Calculated maximum shift of a host atom and outward shift of the neighbours of germanium vacancies in crystals that contain germanium

Each of the 8 germanium vacancies in crystals that contain germanium below was calculated with MACE-MPA-0 in MACE 0.3.16, and the table gives the resulting maximum shift of a host atom and outward shift of the neighbours.

| crystal | crystal structure | defect | max. shift of a host atom (Å) | mean outward shift of neighbours (Å) |
|---|---|---|---|---|
| ZrHfGe2O8 | I-4 | Ge vacancy (site 2 of 2), cell of 23 atoms | 0.163 | 0.2 |
| Sc2GeTe3Se | – | Ge vacancy, sheet, cell of 27 atoms | 0.199 | −0.1 |
| Ge4Te3S | Pm | Ge vacancy (site 3 of 4), cell of 31 atoms | 0.260 | 0.0 |
| Ge5SnN8 | Pm | Ge vacancy (site 1 of 5), cell of 27 atoms | 0.272 | 0.0 |
| Ge6SnC | P3m1 | Ge vacancy (site 6 of 6), cell of 31 atoms | 0.325 | −0.1 |
| LaAlGe | I4_1md | Ge vacancy, cell of 29 atoms | 0.343 | −0.3 |
| SiGe3 | C2/m | Ge vacancy (site 2 of 3), cell of 31 atoms | 0.346 | −0.3 |
| Ge | I4_1/amd | Ge vacancy, +0.5% biaxial strain in the (001) plane, cell of 31 atoms | 0.351 | −0.4 |

Crystals with a larger outward shift of the neighbours mostly have a smaller maximum shift of a host atom, though not in every case. One case against the tendency: the Ge vacancy in Ge5SnN8 has an outward shift of the neighbours of 0.0 Å and the Ge vacancy in Sc2GeTe3Se one of −0.1 Å, but the maximum shift of a host atom of the Ge vacancy in Ge5SnN8 (0.272 Å) is larger than that of the Ge vacancy in Sc2GeTe3Se (0.199 Å). No crystal here has an outward shift of the neighbours above that of the Ge vacancy in ZrHfGe2O8, which is 0.2 Å, and none has one below that of the Ge vacancy in Ge, which is −0.4 Å.